All the values in the table below come from calculations, not measurements: SevenNet-l3i5 in SevenNet 0.13.0 was used to work out the change in volume per atom and distance to the site's neighbours of 12 point defects in crystals that contain aluminium.

| crystal | crystal structure | defect | change in volume (%) | mean distance to neighbours (Å) |
|---|---|---|---|---|
| Al7Ga | Cmmm | Si-doped, cell of 32 atoms | −0.831 | 2.8484 |
| LiAl | R-3m | Hg-doped, +2% biaxial strain in the (111) plane, cell of 32 atoms | 0.268 | 2.7994 |
| Hf3Nb2Al3 | P6_3/mcm | Mo-doped, cell of 32 atoms | −0.859 | 2.7200 |
| Al2InSb2As | P3m1 | S-doped, cell of 24 atoms | −2.759 | 2.5054 |
| Y3Sc2AlN6 | P3m1 | Pb-doped, cell of 36 atoms | 1.704 | 2.4087 |
| AlGa3P2N2 | Cmm2 | 8.33% Zn | −0.354 | 2.2460 |
| Sc3AlN4 | Cmmm | C-doped, cell of 32 atoms | 0.543 | 2.2228 |
| GaAlN2 | Pmn2_1 | Pb-doped, cell of 32 atoms | 3.256 | 2.2221 |
| AlGa5N6 | R3 | P-doped, cell of 48 atoms | 2.328 | 2.1974 |
| Al2O3 | R-3c | W-doped, cell of 40 atoms | 3.551 | 2.1164 |
| InAlN2 | Cm | C-doped, cell of 36 atoms | 0.751 | 2.0245 |
| ZnAl2O4 | spinel | Ga-doped, cell of 56 atoms | 0.633 | 2.0039 |

The largest change in volume per atom in this table is that of W-doped Al2O3, 3.551 %, while the smallest is that of S-doped Al2InSb2As, −2.759 %. In most cases, a crystal whose distance to the site's neighbours is larger has a smaller change in volume per atom. Not every pair follows this. The change in volume per atom of Pb-doped GaAlN2 (3.256 %) is larger than that of Ga-doped ZnAl2O4 (0.633 %), even though Pb-doped GaAlN2 has a larger distance to the site's neighbours, 2.2221 Å against 2.0039 Å. Comparing Si-doped Al7Ga with S-doped Al2InSb2As gives another counter-example. Of the two, Si-doped Al7Ga has the larger distance to the site's neighbours, 2.8484 Å rather than 2.5054 Å, and yet the change in volume per atom of Si-doped Al7Ga, −0.831 %, is larger than the −2.759 % found for S-doped Al2InSb2As. The distance to the site's neighbours of AlGa3P2N2 with 8.33% Zn is 2.2460 Å, very close to the 2.2221 Å of Pb-doped GaAlN2. Their change in volume per atom, on the other hand, is quite different, at −0.354 % and 3.256 %.